Calculations with PBEsol in VASP gave the Young's modulus, elastic constant C11, elastic constant C44 and density of 17 crystals of space group Pm-3m, which are collected in the table.

```
crystal	Young's modulus (GPa)	C11 (GPa)	C44 (GPa)	density (g/cm³)
K3TeF	37.2	46	13.8	3.08
La3AlP	72.4	139	15.3	4.72
Mg3PCl3	92.4	113	34.7	2.50
Sr3PN	101.0	129	35.3	4.05
La3PbC	103.3	133	36.6	7.66
Mg3ZnSeS3	124.8	148	49.7	3.68
LuB6	156.1	456	14.6	5.95
In4C3N	175.3	250	62.2	7.95
AlFe3H	185.0	253	102.2	6.75
Sc3SnN	202.5	234	81.3	5.18
Sc3SnC	207.3	242	80.2	4.89
MgNi3O4	248.5	330	113.5	6.21
InFe3C	283.8	428	89.3	8.81
Al8Pt3Ru5	310.0	377	126.1	10.14
Sc3AlN4	403.0	420	181.9	4.26
Zr3NbC4	450.9	543	168.4	7.03
V4CN3	508.7	726	160.1	6.27
```

Among these crystals the elastic constant C44 is highest for Sc3AlN4 (181.9 GPa) and lowest for K3TeF (13.8 GPa). As a tendency, the crystals whose elastic constant C44 is higher also show a higher Young's modulus. Compared with LuB6, Sr3PN has a higher elastic constant C44, 35.3 GPa against 14.6 GPa. Its Young's modulus, however, is lower: 101.0 GPa against 156.1 GPa. Averaged over the 3 crystals that contain phosphorus, the elastic constant C44 is 28.4 GPa, against 91.4 GPa for the remaining crystals.